### Calculated gap between filled and empty levels, change in volume per atom and distance to the site's neighbours of point defects in crystals that contain strontium

Set: 18 point defects in crystals that contain strontium. Quantities: gap between filled and empty levels, change in volume per atom and distance to the site's neighbours. Source: r2SCAN+rVV10 calculations in the unnamed plane-wave code.

| crystal | crystal structure | defect | gap between filled and empty levels (eV) | change in volume (%) | mean distance to neighbours (Å) |
|---|---|---|---|---|---|
| SrHBr | P4/nmm | S-doped, cell of 48 atoms | 0.9 | -0.311 | 3.0938 |
| SrC2 | I4/mmm | Ba-doped, cell of 24 atoms | 1.9 | 2.703 | 3.0010 |
| SrS3 | Aea2 | 25% Lu | 0.2 | -4.863 | 2.9703 |
| SrCl2 | fluorite | Ca-doped, cell of 48 atoms | 5.8 | -0.749 | 2.9318 |
| SrAgBiSe3 | P2_1/m | Sb-doped, cell of 24 atoms | 1.1 | -0.733 | 2.9029 |
| SrYCuSe3 | Cmcm | Pb-doped, cell of 36 atoms | 0.0 | 3.203 | 2.8940 |
| SrCuAs | P6_3/mmc | Pb-doped, cell of 24 atoms | 0.0 | 4.812 | 2.7724 |
| SrO2 | Cmcm | 6.25% Ba | 2.9 | 1.259 | 2.6348 |
| SrAlGaS4 | P4/nbm | Hg-doped, cell of 28 atoms | 0.0 | 0.510 | 2.4997 |
| SrBi2O4 | C2/m | 12.5% S | 2.9 | 12.815 | 2.4989 |
| BaSrTi2O6 | R3m | As-doped, cell of 30 atoms | 0.0 | 6.408 | 2.4317 |
| SrSc2O4 | Cmcm | Bi-doped, cell of 42 atoms | 2.4 | 2.529 | 2.3329 |
| Sr3Ti2O7 | I4/mmm | S-doped, cell of 48 atoms | 1.9 | 2.659 | 2.3215 |
| Sr2NbAlO6 | Fm-3m | S-doped, cell of 40 atoms | 2.9 | 3.757 | 2.2317 |
| Sr2SnO4 | Cmce | In-doped, cell of 28 atoms | 0.0 | 1.065 | 2.1101 |
| Sr3V2O8 | R-3m | Hf-doped, cell of 26 atoms | 0.1 | 3.634 | 1.9116 |
| SrTiO3 | I4/mcm | Ge-doped, cell of 40 atoms | 2.4 | -0.966 | 1.9049 |
| SrLiTiH6 | F-43m | Zn-doped, cell of 36 atoms | 0.0 | -1.256 | 1.8383 |

The change in volume per atom is largest for SrBi2O4 with 12.5% S and smallest for SrS3 with 25% Lu. The two values are 12.815 % and -4.863 %. The distance to the site's neighbours gives no useful guide to the change in volume per atom for these crystals. Ba-doped SrC2 and SrS3 with 25% Lu have nearly the same distance to the site's neighbours, 3.0010 Å and 2.9703 Å. Their change in volume per atom differs clearly: 2.703 % against -4.863 %.